In this experiment 8 crystals of space group R3m were calculated with PBE in VASP 6.6.1, and their density, density of states near the Fermi level and mean nearest-neighbour distance are set out below. Mean atomic masses were obtained from the formulae rather than computed.

```
crystal	mean atomic mass (u)	density (g/cm³)	DOS within 0.2 eV of the Fermi level (states/eV per atom)	mean nearest-neighbour distance (Å)
ZrNbSiC	56.1	6.1	0.7	2.3615
LuCrFeO4	49.5	6.7	0.6	2.0162
Pd5SiSn	97.0	9.6	0.5	2.6102
Hf2Ti2CN3	63.3	9.7	0.4	2.1977
Mg3GaAu3Sb	106.9	8.5	0.3	2.7425
ZrHfCN	73.9	9.9	0.2	2.2999
Cd4SnTeSe4	101.2	6.6	0.1	2.9026
CdSnP2	73.3	4.6	0.1	2.5309
```

The largest mean nearest-neighbour distance belongs to Cd4SnTeSe4 (2.9026 Å) and the smallest to LuCrFeO4 (2.0162 Å). On the whole, the mean atomic mass is higher where the mean nearest-neighbour distance is larger. The tendency fails for ZrNbSiC relative to Hf2Ti2CN3: the mean nearest-neighbour distance is larger for ZrNbSiC (2.3615 Å, as against 2.1977 Å), whereas the mean atomic mass is lower (56.1 u, as against 63.3 u).